# Mean nearest-neighbour distance, surface energy and work function across films that contain platinum

What we had here were 8 films that contain platinum, and for each of them we calculated the mean nearest-neighbour distance, surface energy and work function with r2SCAN, using VASP.

| crystal | crystal structure | film | mean nearest-neighbour distance (Å) | surface energy (J/m²) | work function (eV) |
|---|---|---|---|---|---|
| NiPtSi2(100) | Pmn2_1 | 3.5 Å | 2.22 | 1.7 | 4.6 |
| PtSn(10-10) | NiAs type | 14.3 Å | 2.71 | 1.0 | 4.4 |
| PtIrSi2(100) | Pmn2_1 | 3.5 Å | 2.37 | 1.5 | 4.8 |
| LaInPt(10-10) | P-62m | 6.6 Å | 2.88 | 1.1 | 2.6 |
| TaPt3(100) | Pmmn | 9.1 Å | 2.68 | 2.0 | 5.1 |
| NiPtGe2(100) | Pmn2_1 | 5.4 Å | 2.37 | 1.4 | 4.7 |
| BaPt(11-20) | NiAs type | 10.0 Å | 2.89 | 0.7 | 2.3 |
| YPtSb(110) | half-Heusler | 13.8 Å | 2.78 | 1.2 | 3.6 |

On the whole, mean nearest-neighbour distance and surface energy pulled in opposite directions here. Where the mean nearest-neighbour distance was larger, the surface energy was mostly lower. TaPt3(100) and PtIrSi2(100) were among the cases that broke the trend. With 2.68 Å, TaPt3(100) had a mean nearest-neighbour distance that was larger than the 2.37 Å of PtIrSi2(100), and still its surface energy of 2.0 J/m² was higher than the 1.5 J/m² of PtIrSi2(100). BaPt(11-20) stood out with the largest mean nearest-neighbour distance of the set, 2.89 Å, and NiPtSi2(100) with the smallest mean nearest-neighbour distance, 2.22 Å.